Using VASP and LDA, we determined the bulk modulus, mean nearest-neighbour distance, elastic constant C33 and minimum direct gap of 16 crystals that contain phosphorus. The table summarizes these results.

```json
[
  {"crystal": "BP", "structure": "R-3m", "bulk modulus (GPa)": 172.55, "mean nearest-neighbour distance (Å)": 1.85, "C33 (GPa)": 417, "minimum direct gap (eV)": 2.383},
  {"crystal": "InPS4", "structure": "I-4", "bulk modulus (GPa)": 27.71, "mean nearest-neighbour distance (Å)": 2.12, "C33 (GPa)": 40, "minimum direct gap (eV)": 2.342},
  {"crystal": "MgBe2P2", "structure": "P-3m1", "bulk modulus (GPa)": 97.19, "mean nearest-neighbour distance (Å)": 2.27, "C33 (GPa)": 192, "minimum direct gap (eV)": 2.723},
  {"crystal": "AlGa4P5", "structure": "R3m", "bulk modulus (GPa)": 90.00, "mean nearest-neighbour distance (Å)": 2.34, "C33 (GPa)": 182, "minimum direct gap (eV)": 1.742},
  {"crystal": "Al2GaInP4", "structure": "P3m1", "bulk modulus (GPa)": 83.77, "mean nearest-neighbour distance (Å)": 2.37, "C33 (GPa)": 175, "minimum direct gap (eV)": 1.110},
  {"crystal": "InP", "structure": "R-3m", "bulk modulus (GPa)": 64.57, "mean nearest-neighbour distance (Å)": 2.37, "C33 (GPa)": 152, "minimum direct gap (eV)": 0.557},
  {"crystal": "GaInP2", "structure": "P-4m2", "bulk modulus (GPa)": 79.16, "mean nearest-neighbour distance (Å)": 2.40, "C33 (GPa)": 119, "minimum direct gap (eV)": 0.938},
  {"crystal": "Al3As2P", "structure": "P3m1", "bulk modulus (GPa)": 79.76, "mean nearest-neighbour distance (Å)": 2.40, "C33 (GPa)": 155, "minimum direct gap (eV)": 2.003},
  {"crystal": "Al3As2P", "structure": "I-4m2", "bulk modulus (GPa)": 79.89, "mean nearest-neighbour distance (Å)": 2.41, "C33 (GPa)": 117, "minimum direct gap (eV)": 1.697},
  {"crystal": "AlGaSbP", "structure": "P3m1", "bulk modulus (GPa)": 69.54, "mean nearest-neighbour distance (Å)": 2.42, "C33 (GPa)": 147, "minimum direct gap (eV)": 0.255},
  {"crystal": "Al4Sb2AsP", "structure": "I-4", "bulk modulus (GPa)": 67.88, "mean nearest-neighbour distance (Å)": 2.45, "C33 (GPa)": 99, "minimum direct gap (eV)": 1.114},
  {"crystal": "Al3In3As5P", "structure": "P3m1", "bulk modulus (GPa)": 68.72, "mean nearest-neighbour distance (Å)": 2.47, "C33 (GPa)": 132, "minimum direct gap (eV)": 0.510},
  {"crystal": "MgCdPI", "structure": "P3m1", "bulk modulus (GPa)": 31.36, "mean nearest-neighbour distance (Å)": 2.54, "C33 (GPa)": 36, "minimum direct gap (eV)": 0.332},
  {"crystal": "NaCdP", "structure": "P6_3mc", "bulk modulus (GPa)": 35.65, "mean nearest-neighbour distance (Å)": 2.60, "C33 (GPa)": 39, "minimum direct gap (eV)": 0.161},
  {"crystal": "CsBa2PCl2", "structure": "P-6m2", "bulk modulus (GPa)": 29.73, "mean nearest-neighbour distance (Å)": 3.21, "C33 (GPa)": 51, "minimum direct gap (eV)": 1.196},
  {"crystal": "CsBa2PBr2", "structure": "P-6m2", "bulk modulus (GPa)": 28.04, "mean nearest-neighbour distance (Å)": 3.28, "C33 (GPa)": 51, "minimum direct gap (eV)": 1.183}
]
```

Across the table, the elastic constant C33 and the bulk modulus mostly increased together. The tendency did not hold for InP compared with Al3As2P (I-4m2): with a higher elastic constant C33 (152 GPa against 117 GPa), InP had a lower bulk modulus, 64.57 GPa against 79.89 GPa. The calculations placed BP at the top of the range in bulk modulus, with 172.55 GPa, and InPS4 at the bottom, with 27.71 GPa. Calculations of this kind did not establish whether all of these crystals can be made, and some exist only on paper.